## Crystals of space group Pmm2: longitudinal speed of sound, volume per atom and shear modulus

For 15 crystals of space group Pmm2, we calculated longitudinal speed of sound, volume per atom and shear modulus with SevenNet-l3i5, using SevenNet. The results are given in the following table. The mean atomic mass listed in the table is not a calculated result. It follows directly from the chemical formula.

| crystal | longitudinal speed of sound (km/s) | volume per atom (Å³) | mean atomic mass (u) | shear modulus (GPa) |
|---|---|---|---|---|
| MnCoPd3Pt3 | 4.53 | 15.0 | 127.30 | 75 |
| MnFe2Ni5Pd4 | 5.46 | 12.7 | 73.81 | 72 |
| BaSrZrTiO6 | 6.45 | 14.1 | 46.00 | 72 |
| Co2Ni2CuPd3 | 4.97 | 12.7 | 77.26 | 59 |
| Li2TaNbO6 | 6.25 | 12.9 | 38.37 | 57 |
| Mg3Mn2Cd3O8 | 6.06 | 11.6 | 40.50 | 56 |
| SrCaZr2O6 | 6.30 | 14.9 | 40.61 | 47 |
| CoNiSiGe | 5.56 | 12.3 | 54.59 | 46 |
| SrZr2SnO6 | 5.47 | 15.1 | 48.48 | 44 |
| MnCoCu3Pd3 | 4.57 | 13.7 | 77.97 | 44 |
| Mg3Cd3Cu2O8 | 5.52 | 11.3 | 41.58 | 42 |
| Ni3Pd3Sn2 | 4.45 | 15.0 | 91.59 | 34 |
| Cs2TaNbO6 | 4.37 | 18.8 | 63.57 | 31 |
| NiCu5Sn2 | 4.11 | 14.1 | 76.73 | 26 |
| Zn2Cd2TeSe3 | 3.62 | 28.1 | 90.01 | 17 |

- There is a general tendency for the mean atomic mass to be lower in crystals whose longitudinal speed of sound is higher.
- Not every pair follows the rule. For MnCoPd3Pt3 the longitudinal speed of sound is 4.53 km/s and for NiCu5Sn2 it is 4.11 km/s, yet the mean atomic mass of MnCoPd3Pt3 (127.30 u) is higher than that of NiCu5Sn2 (76.73 u).
- The comparison of BaSrZrTiO6 with Mg3Mn2Cd3O8 also runs against the tendency. Although the longitudinal speed of sound of BaSrZrTiO6 is higher (6.45 km/s against 6.06 km/s), its mean atomic mass of 46.00 u is higher than the 40.50 u found for Mg3Mn2Cd3O8.
- The highest longitudinal speed of sound in the table belongs to BaSrZrTiO6, at 6.45 km/s, and the lowest to Zn2Cd2TeSe3, at 3.62 km/s.
- The 3 crystals that contain zirconium have a mean longitudinal speed of sound of 6.07 km/s, the others one of 4.96 km/s.
- A similar longitudinal speed of sound does not imply a similar mean atomic mass here. For MnCoPd3Pt3 the longitudinal speed of sound is 4.53 km/s and the mean atomic mass 127.30 u, for MnCoCu3Pd3 the longitudinal speed of sound is 4.57 km/s and the mean atomic mass 77.97 u.